**The effective hole mass, formation energy and effective electron mass of crystals of space group I222**

The table lists the effective hole mass, formation energy and effective electron mass of 8 crystals of space group I222, calculated with PBE in VASP. No calculation is needed for the mean atomic mass, which follows from the formula. Calculations of this kind do not show whether all of these crystals can be made, and some exist only on paper.

<table>
<tr><th>crystal</th><th>hole mass (mₑ)</th><th>mean atomic mass (u)</th><th>formation energy (eV/atom)</th><th>electron mass (mₑ)</th></tr>
<tr><td>CaAlGaTe4</td><td>0.3</td><td>92</td><td>−0.711</td><td>0.2</td></tr>
<tr><td>SrAlGaTe4</td><td>0.3</td><td>99</td><td>−0.784</td><td>0.3</td></tr>
<tr><td>BaAlGaTe4</td><td>0.3</td><td>106</td><td>−0.836</td><td>0.3</td></tr>
<tr><td>K3Nb2Ag6PS12</td><td>0.6</td><td>57</td><td>−0.628</td><td>0.9</td></tr>
<tr><td>K3NbAg6P2S12</td><td>0.6</td><td>54</td><td>−0.556</td><td>0.5</td></tr>
<tr><td>K4MnZnTe4</td><td>0.7</td><td>79</td><td>−0.826</td><td>1.5</td></tr>
<tr><td>Mg14SiGeN12</td><td>1.2</td><td>22</td><td>−0.711</td><td>0.2</td></tr>
<tr><td>Na4VSbAs4</td><td>1.5</td><td>56</td><td>−0.338</td><td>1.3</td></tr>
</table>

K3Nb2Ag6PS12 and Na4VSbAs4 have nearly the same mean atomic mass, 57 u and 56 u, but clearly different values of effective hole mass, 0.6 mₑ and 1.5 mₑ. As a tendency, crystals whose mean atomic mass is higher have a smaller effective hole mass. A counterexample is K4MnZnTe4, whose mean atomic mass of 79 u is higher than the 54 u of K3NbAg6P2S12, while its effective hole mass, 0.7 mₑ, is larger than the 0.6 mₑ found for K3NbAg6P2S12. The 3 crystals that contain gallium have a mean effective hole mass of 0.3 mₑ, the others one of 0.9 mₑ.